Crystals that contain tin: calculated elastic constant C12, longitudinal speed of sound and refractive index

Listed below are 14 crystals that contain tin with their elastic constant C12, longitudinal speed of sound and refractive index, all calculated with PBE in VASP.

| crystal | structure | C12 (GPa) | longitudinal speed of sound (km/s) | long-wavelength refractive index |
|---|---|---|---|---|
| CdMoSnO6 | P312 | 124 | 5.04 | 2.42 |
| Zr2SiSnO8 | I-4m2 | 97 | 7.28 | 2.13 |
| Ba2TiSnO6 | Fm-3m | 91 | 6.50 | 2.31 |
| BaSr2TiSn2O9 | P-3m1 | 88 | 6.65 | 2.21 |
| Sr2TiSnO6 | P4/mmm | 86 | 7.13 | 2.24 |
| BaCaSn2O6 | P4/mmm | 83 | 6.41 | 2.15 |
| Li2SnN2 | P-3m1 | 75 | 6.64 | 2.53 |
| SnPbBi2O6 | R-3 | 62 | 3.54 | 2.41 |
| HfSi2SnO8 | I-4m2 | 53 | 7.32 | 2.00 |
| Ti2SnPbO6 | P4mm | 34 | 4.24 | 2.49 |
| Na2Sn2O3 | R-3m | 26 | 3.98 | 2.31 |
| ZnSnCl6 | R-3 | 10 | 3.55 | 2.07 |
| CsKSnCl6 | F-43m | 8 | 2.31 | 1.66 |
| Rb2SnBr6 | Fm-3m | 7 | 2.02 | 1.81 |

Values of elastic constant C12 range from 7 GPa for Rb2SnBr6 up to 124 GPa for CdMoSnO6. Crystals with a higher longitudinal speed of sound mostly have a higher elastic constant C12 as well, though not without exceptions. Consider HfSi2SnO8 and CdMoSnO6. Although the longitudinal speed of sound of HfSi2SnO8 is higher (7.32 km/s against 5.04 km/s), its elastic constant C12 is lower: 53 GPa against 124 GPa. Crystals that contain oxygen, 10 in all, reach a mean elastic constant C12 of 74 GPa. The remaining ones come to 25 GPa.